Here you find 8 crystals that contain titanium with their transverse speed of sound and mean nearest-neighbour distance, all calculated with rigid-ion Morse using LAMMPS.

| crystal | structure | transverse speed of sound (km/s) | mean nearest-neighbour distance (Å) |
|---|---|---|---|
| Sr3TiO5 | I4/mcm | 2.8 | 2.14 |
| Sr2ZrTiO6 | P4/m | 4.3 | 2.13 |
| Zr2TiSiO8 | Cmm2 | 5.2 | 1.92 |
| Ti2GeSnO8 | Immm | 4.9 | 1.94 |
| Ba4TiSnO8 | C2/m | 2.7 | 2.21 |
| BaSrZrTiO6 | P4/nmm | 4.0 | 2.16 |
| Ba2CaTi3O9 | Cmmm | 4.1 | 2.13 |
| SrCaTi2O6 | Fm-3m | 4.7 | 2.10 |

The largest mean nearest-neighbour distance in the table belongs to Ba4TiSnO8 (2.21 Å), the smallest to Zr2TiSiO8 (1.92 Å). A higher transverse speed of sound tends to come with a smaller mean nearest-neighbour distance here, although the pattern is not strict. There are exceptions, such as BaSrZrTiO6 and Sr3TiO5: BaSrZrTiO6 has the higher transverse speed of sound (4.0 km/s against 2.8 km/s), yet its mean nearest-neighbour distance is larger (2.16 Å against 2.14 Å). Keep in mind that these calculations say nothing about whether each crystal can actually be made. Some are known only on paper.